Here we look at 10 films that contain aluminium. For each one the table gives mean nearest-neighbour distance and surface energy, calculated with PET-OMat-S using UPET 0.3.1.

```
crystal         crystal structure   film  mean nearest-neighbour distance (Å)  surface energy (J/m²)
GaAlAs2(11-20)                R3m  4.0 Å                                2.423                  0.517
AlAs(10-10)              wurtzite  3.4 Å                                2.417                  0.527
AlGaInAs3(010)                 Cm  6.2 Å                                2.503                  0.581
NbAlO4(001)                  C2/m  6.2 Å                                1.881                  0.659
AlGa2AsP2(010)               Imm2  5.9 Å                                2.385                  0.765
AlPO4(100)                    I-4  7.6 Å                                1.588                  1.106
AlCo(001)                   P2_13  6.8 Å                                2.330                  1.951
YAl2GaN4(010)                C2/m  4.6 Å                                2.016                  2.104
AlN(110)              zinc blende  4.6 Å                                1.833                  2.350
Mn2AlB2(100)                 Cmmm  5.7 Å                                2.001                  2.982
```

Sorting the rows by surface energy reveals a pattern. Crystals whose surface energy is higher tend to have a mean nearest-neighbour distance that is smaller, though not in every case. Not every pair fits. Compare AlCo(001) (surface energy 1.951 J/m², mean nearest-neighbour distance 2.330 Å) with NbAlO4(001) (surface energy 0.659 J/m², mean nearest-neighbour distance 1.881 Å). The surface energy is higher for AlCo(001), and yet the mean nearest-neighbour distance is larger. Another exception is Mn2AlB2(100) compared with AlPO4(100). Mn2AlB2(100) has the higher surface energy, 2.982 J/m² against 1.106 J/m². Yet its mean nearest-neighbour distance is larger, 2.001 Å compared with 1.588 Å. AlGaInAs3(010) has the largest mean nearest-neighbour distance in the table, 2.503 Å. At the other end, AlPO4(100) has the smallest mean nearest-neighbour distance, 1.588 Å.